Below are 10 zirconium-doped crystals. The change in volume per atom, distance to the site's neighbours and substitution energy in the table come from MACE-MPA-0 calculations run in MACE 0.3.16.

```
crystal    crystal structure                      defect  change in volume (%)  mean distance to neighbours (Å)  substitution energy (eV)
AlInO3                    Cm  Zr-doped, cell of 30 atoms                 4.912                           2.1558                     -1.15
AlN                rock salt  Zr-doped, cell of 54 atoms                 2.770                           2.1391                      1.69
TiSi                    Cmmm  Zr-doped, cell of 32 atoms                 1.771                           2.8445                      0.16
TaNb3Al12               Pmmm  Zr-doped, cell of 32 atoms                 1.201                           2.8346                     -0.09
MoN                 P6_3/mmc  Zr-doped, cell of 72 atoms                 0.847                           2.2459                     -1.63
Hf3TiN4                 Pmmm  Zr-doped, cell of 32 atoms                 0.374                           2.2846                      0.23
LaYAl2O6                 R32  Zr-doped, cell of 40 atoms                -0.563                           2.1825                      1.99
Y2ScInN4                P2/m  Zr-doped, cell of 32 atoms                -0.826                           2.3142                      0.08
YSc2AlN4                P2/m  Zr-doped, cell of 32 atoms                -1.490                           2.2359                     -0.86
YAl2             cubic Laves  Zr-doped, cell of 24 atoms                -2.117                           3.2474                      0.23
```

In this table the change in volume per atom and the substitution energy show no clear relation.

These are neutral defects, and the energies assume exchange of atoms with the pure elements.